Calculated linear thermal expansion coefficient at 300 K, formation energy and entropy at 298 K of crystals that contain selenium

The table lists the linear thermal expansion coefficient at 300 K, formation energy and entropy at 298 K of 8 crystals that contain selenium, calculated with PET-OMAD-S in UPET 0.3.1.

```
crystal,linear thermal expansion at 300 K (×10⁻⁶/K),formation energy (eV/atom),entropy at 298 K (J/(K·mol of atoms))
In2HgSe4 (I-4),9,-0.4366,44
Cd4Te3Se (P-43m),4,-0.4158,47
In2Se3 (R-3c),10,-0.4610,42
ZnSe (zinc blende),7,-0.6732,36
ZnCd3Se4 (P-43m),4,-0.5852,41
K2Li2SeS (Imma),28,-1.2393,32
La3YSe4 (Pm-3m),16,-1.8515,41
TiSiSe (P4/nmm),10,-0.9691,25
```

Of the crystals listed, Cd4Te3Se has the highest formation energy (−0.4158 eV/atom) and La3YSe4 the lowest (−1.8515 eV/atom). Crystals with a higher formation energy tend to have a higher entropy at 298 K. The trend does not hold for TiSiSe relative to La3YSe4: formation energy −0.9691 eV/atom against −1.8515 eV/atom, entropy at 298 K 25 J/(K·mol of atoms) against 41 J/(K·mol of atoms). The crystal with the higher formation energy thus has the lower entropy at 298 K.